Maximum zone-centre phonon frequency without LO shift and minimum optical phonon frequency for crystals of three elements

Calculated maximum zone-centre phonon frequency without LO shift and minimum optical phonon frequency of 20 crystals of three elements are given below. Method: PET-MAD-S 1.6. Program: UPET.

<table>
<tr><th>crystal</th><th>structure</th><th>max. phonon at Γ, no LO shift (cm⁻¹)</th><th>min. optical phonon at Γ (cm⁻¹)</th></tr>
<tr><td>Si5GeN8</td><td>I-4</td><td>949</td><td>222</td></tr>
<tr><td>HfTiO4</td><td>P2_1/c</td><td>796</td><td>-150</td></tr>
<tr><td>Y3Ga2N5</td><td>C2/m</td><td>655</td><td>-252</td></tr>
<tr><td>RbAgI2</td><td>P-3m1</td><td>100</td><td>49</td></tr>
<tr><td>Cd7Se5S2</td><td>Immm</td><td>232</td><td>37</td></tr>
<tr><td>SiSnC</td><td>Cm</td><td>903</td><td>75</td></tr>
<tr><td>HfSO</td><td>P2_13</td><td>601</td><td>107</td></tr>
<tr><td>CsLi2Cl3</td><td>Cmcm</td><td>501</td><td>31</td></tr>
<tr><td>AlGaSe2</td><td>I4/mcm</td><td>420</td><td>-49</td></tr>
<tr><td>Zr3W3Sb2</td><td>R32</td><td>236</td><td>81</td></tr>
<tr><td>Lu2Cl3F3</td><td>P-6m2</td><td>412</td><td>-152</td></tr>
<tr><td>Li2CuAs</td><td>Heusler</td><td>391</td><td>-56</td></tr>
<tr><td>Cs5RbI6</td><td>P2/m</td><td>76</td><td>29</td></tr>
<tr><td>Cs3RbI4</td><td>Im-3m</td><td>74</td><td>23</td></tr>
<tr><td>Y2InN3</td><td>Immm</td><td>512</td><td>109</td></tr>
<tr><td>LiInO2</td><td>I4_1/amd</td><td>567</td><td>122</td></tr>
<tr><td>KBiF6</td><td>P4_2/mcm</td><td>588</td><td>-40</td></tr>
<tr><td>Bi2SO2</td><td>I4/mmm</td><td>453</td><td>26</td></tr>
<tr><td>YGa5N6</td><td>P3m1</td><td>767</td><td>27</td></tr>
<tr><td>AlAgSe2</td><td>I-42d</td><td>354</td><td>35</td></tr>
</table>

Si5GeN8 has the highest minimum optical phonon frequency in the table (222 cm⁻¹), Y3Ga2N5 the lowest (-252 cm⁻¹). Minimum optical phonon frequency and maximum zone-centre phonon frequency without LO shift show no clear relation in this table.

Negative entries in the table denote imaginary phonon frequencies. An imaginary frequency means the structure is not stable in this form.